**Point defects in crystals that contain cobalt and their calculated density of states near the Fermi level and maximum atomic spin moment**

For 8 point defects in crystals that contain cobalt we calculated the density of states near the Fermi level and maximum atomic spin moment with r2SCAN+rVV10, using the unnamed code, and the results are collected in the table below. Each structure was first relaxed with r2SCAN, and these calculations started from the result.

| crystal | crystal structure | defect | DOS within 0.4 eV of the Fermi level (states/eV per atom) | max. spin moment of an atom (μB) |
|---|---|---|---|---|
| Hf3NbCo8 | R3m | Co-on-Hf antisite (next to 12 Co, 3 Hf and 1 Nb), cell of 36 atoms | 0.945 | 1.7 |
| TiCo | CsCl type | far pair of Fe dopants, cell of 32 atoms | 0.572 | 1.4 |
| Co | hcp | Sb-doped, cell of 36 atoms | 0.820 | 1.9 |
| Co2B | I4/mcm | 12.5% P | 0.699 | 1.5 |
| TaNb2Co3 | P4/mmm | W-doped, cell of 24 atoms | 0.500 | 1.7 |
| Co9Ge4B2 | I-42m | O interstitial, cell of 31 atoms | 0.495 | 1.3 |
| TiCoF6 | Fm-3m | F vacancy, cell of 31 atoms | 0.364 | 2.5 |
| CoSi | CsCl type | In-doped, cell of 32 atoms | 0.507 | 0.9 |

At one end of the range sits the Co-on-Hf antisite in Hf3NbCo8, whose density of states near the Fermi level is 0.945 states/eV per atom, and at the other end sits the F vacancy in TiCoF6, with 0.364 states/eV per atom. Across this set, knowing the density of states near the Fermi level of a crystal says little about its maximum atomic spin moment.